Calculated density and volume per atom for crystals of space group Immm

The table below covers 9 crystals of space group Immm. The density and volume per atom in it were calculated with PBE, using the unnamed plane-wave code. The mean atomic mass is set by the formula alone, and the calculations don't enter into it.

| crystal | density (g/cm³) | volume per atom (Å³) | mean atomic mass (u) |
|---|---|---|---|
| Ca | 1.571 | 42.4 | 40.1 |
| ScAl3 | 1.960 | 26.7 | 31.5 |
| ScInS3 | 2.430 | 35.0 | 51.2 |
| MgC | 2.518 | 12.0 | 18.2 |
| P | 2.978 | 17.3 | 31.0 |
| Ca2SiSe6 | 3.347 | 32.1 | 64.7 |
| Zr | 6.626 | 22.9 | 91.2 |
| AgPtC2N2 | 6.720 | 14.6 | 59.2 |
| Fe | 8.578 | 10.8 | 55.8 |

A crystal with a larger volume per atom here usually has a lower density, though it isn't a strict rule. If you compare Zr with MgC, it goes against the trend. Zr has the larger volume per atom (22.9 Å³ against 12.0 Å³), and still its density (6.626 g/cm³) is higher than that of MgC (2.518 g/cm³). For Zr, the volume per atom is larger than for MgC, yet the density is higher. Since density is mean atomic mass over volume per atom, the heavier average atom of Zr (91.2 u compared with 18.2 u) accounts for this.